## Crystals that contain oxygen: effective electron mass, mean nearest-neighbour distance and minimum direct gap

The table lists the effective electron mass, mean nearest-neighbour distance and minimum direct gap of 11 crystals that contain oxygen, calculated with PBEsol+U in Quantum ESPRESSO.

<table>
<tr><th>crystal</th><th>structure</th><th>electron mass (mₑ)</th><th>mean nearest-neighbour distance (Å)</th><th>minimum direct gap (eV)</th></tr>
<tr><td>MgHfTiPbO6</td><td>F-43m</td><td>0.45</td><td>2.12</td><td>1.78</td></tr>
<tr><td>HfSiO4</td><td>Cmmm</td><td>0.53</td><td>1.85</td><td>1.85</td></tr>
<tr><td>SnSiO4</td><td>Cmmm</td><td>0.27</td><td>1.84</td><td>2.11</td></tr>
<tr><td>SrLaZnSbO6</td><td>F-43m</td><td>0.28</td><td>2.14</td><td>2.55</td></tr>
<tr><td>SnSiO4</td><td>F-43m</td><td>0.49</td><td>1.66</td><td>2.94</td></tr>
<tr><td>MgTiO3</td><td>R3m</td><td>0.42</td><td>1.88</td><td>3.16</td></tr>
<tr><td>LiScO2</td><td>R-3m</td><td>0.57</td><td>1.85</td><td>3.86</td></tr>
<tr><td>ZrO2</td><td>P4_2/nmc</td><td>0.76</td><td>2.07</td><td>4.12</td></tr>
<tr><td>Zr3HfO8</td><td>P-43m</td><td>1.22</td><td>2.08</td><td>4.18</td></tr>
<tr><td>TiSiO4</td><td>F-43m</td><td>3.42</td><td>1.65</td><td>4.48</td></tr>
<tr><td>HfO2</td><td>P4_2/nmc</td><td>0.85</td><td>2.07</td><td>4.73</td></tr>
</table>

At the upper end of the range of minimum direct gap lies HfO2 with 4.73 eV. At the lower end lies MgHfTiPbO6 with 1.78 eV. Crystals with a larger effective electron mass tend to have a larger minimum direct gap as well.

One deviation is found for HfSiO4 and MgTiO3. The effective electron mass is 0.53 mₑ for HfSiO4 and 0.42 mₑ for MgTiO3, while the minimum direct gap is 1.85 eV and 3.16 eV, so the minimum direct gap of HfSiO4 is smaller despite its larger effective electron mass. Likewise, a larger effective electron mass is obtained for MgHfTiPbO6 than for SnSiO4 (Cmmm) (0.45 mₑ against 0.27 mₑ), while the minimum direct gap of MgHfTiPbO6, at 1.78 eV, is smaller than the 2.11 eV computed for SnSiO4 (Cmmm).